Calculated longitudinal speed of sound, formation energy and minimum optical phonon frequency of crystals of space group I4mm

In the table that follows, each of 11 crystals of space group I4mm is listed with its longitudinal speed of sound, formation energy and minimum optical phonon frequency, as calculated in SevenNet 0.13.0 with SevenNet-l3i5.

```json
[
  {"crystal": "HfTaNbC3", "longitudinal speed of sound (km/s)": 6.581, "formation energy (eV/atom)": -0.74, "min. optical phonon at Γ (cm⁻¹)": 108},
  {"crystal": "Al4CoNiPd2", "longitudinal speed of sound (km/s)": 5.298, "formation energy (eV/atom)": -0.72, "min. optical phonon at Γ (cm⁻¹)": 73},
  {"crystal": "TaNb3Ge4Sn2Sb2", "longitudinal speed of sound (km/s)": 4.880, "formation energy (eV/atom)": -0.25, "min. optical phonon at Γ (cm⁻¹)": 38},
  {"crystal": "Nb2AlCN2", "longitudinal speed of sound (km/s)": 7.968, "formation energy (eV/atom)": -0.79, "min. optical phonon at Γ (cm⁻¹)": 72},
  {"crystal": "Al4CoNiRh2", "longitudinal speed of sound (km/s)": 5.955, "formation energy (eV/atom)": -0.88, "min. optical phonon at Γ (cm⁻¹)": 112},
  {"crystal": "CoNiRuSi6", "longitudinal speed of sound (km/s)": 6.414, "formation energy (eV/atom)": -0.44, "min. optical phonon at Γ (cm⁻¹)": 119},
  {"crystal": "TiTaNbC3", "longitudinal speed of sound (km/s)": 7.591, "formation energy (eV/atom)": -0.72, "min. optical phonon at Γ (cm⁻¹)": 123},
  {"crystal": "Zr4Ti4Ag3Hg", "longitudinal speed of sound (km/s)": 4.333, "formation energy (eV/atom)": -0.11, "min. optical phonon at Γ (cm⁻¹)": 32},
  {"crystal": "LaTiAgO4", "longitudinal speed of sound (km/s)": 5.334, "formation energy (eV/atom)": -2.54, "min. optical phonon at Γ (cm⁻¹)": 51},
  {"crystal": "Zr4Ti4Ag3Au", "longitudinal speed of sound (km/s)": 4.502, "formation energy (eV/atom)": -0.16, "min. optical phonon at Γ (cm⁻¹)": 38},
  {"crystal": "BaSrIrO4", "longitudinal speed of sound (km/s)": 4.874, "formation energy (eV/atom)": -1.89, "min. optical phonon at Γ (cm⁻¹)": 59}
]
```

The longitudinal speed of sound is highest for Nb2AlCN2, at 7.968 km/s, and lowest for Zr4Ti4Ag3Hg, at 4.333 km/s. The minimum optical phonon frequency and the longitudinal speed of sound tend to rise together: where the minimum optical phonon frequency is higher, the longitudinal speed of sound is usually higher too. One exception is Al4CoNiRh2 compared with Nb2AlCN2. Its minimum optical phonon frequency of 112 cm⁻¹ exceeds the 72 cm⁻¹ of Nb2AlCN2, while its longitudinal speed of sound of 5.955 km/s is lower than the 7.968 km/s of Nb2AlCN2. Averaging the longitudinal speed of sound over the 3 crystals that contain carbon gives 7.380 km/s, compared with 5.199 km/s for the rest.